This section reports maximum atomic spin moments of 8 crystals that contain iron, computed with r2SCAN in VASP. All calculations used geometries relaxed beforehand with PBEsol. The column of mean atomic mass is included for reference and is determined by composition alone.

```
crystal,mean atomic mass (u),max. spin moment of an atom (μB)
LiFeO2 (I4_1/amd),24,4.078
MnFe2O4 (spinel),33,4.150
GaFe3B (Pm-3m),50,2.182
GaFe3C (Pm-3m),50,2.012
V2FeRu (P4/mmm),65,2.004
FeSe (R-3m),67,3.128
Fe3Ni3Pt2 (Pmmm),92,3.174
SmFeNiSn2 (I-4m2),100,5.325
```

In these data the mean atomic mass is not a useful indicator of the maximum atomic spin moment. The maximum atomic spin moment ranges from 2.004 μB for V2FeRu to 5.325 μB for SmFeNiSn2.